**Shear modulus and volume per atom of crystals that contain arsenic**

For 9 crystals that contain arsenic, I ran SevenNet-0 calculations in SevenNet and collected the shear modulus and volume per atom in the table below. The calculations do not produce the mean atomic mass. It is taken from the formula.

| crystal | shear modulus (GPa) | volume per atom (Å³) | mean atomic mass (u) |
|---|---|---|---|
| Al4AsP3 (R-3m) | 58 | 16.70 | 34.47 |
| ZrAs (rock salt) | 44 | 20.58 | 83.07 |
| VAsO4 (Cmcm) | 37 | 12.45 | 31.64 |
| AlAs (zinc blende) | 35 | 23.50 | 50.95 |
| LaMnCrIr2As12 (P-1) | 33 | 18.56 | 89.96 |
| Al2GaAsP2 (Cm) | 33 | 21.70 | 43.43 |
| Al3Sb2As (P3m1) | 21 | 27.83 | 66.56 |
| Mg2Ge2As3P (C2) | 16 | 24.72 | 56.20 |
| In3SbAsP (P3m1) | 14 | 30.69 | 95.35 |

There is a tendency for the volume per atom to be smaller where the shear modulus is higher. AlAs has a higher shear modulus than LaMnCrIr2As12 (35 GPa vs. 33 GPa), yet the volume per atom of AlAs is larger: 23.50 Å³ vs. 18.56 Å³. Of all entries, Al4AsP3 has the highest shear modulus (58 GPa), while the shear modulus of In3SbAsP is lowest (14 GPa).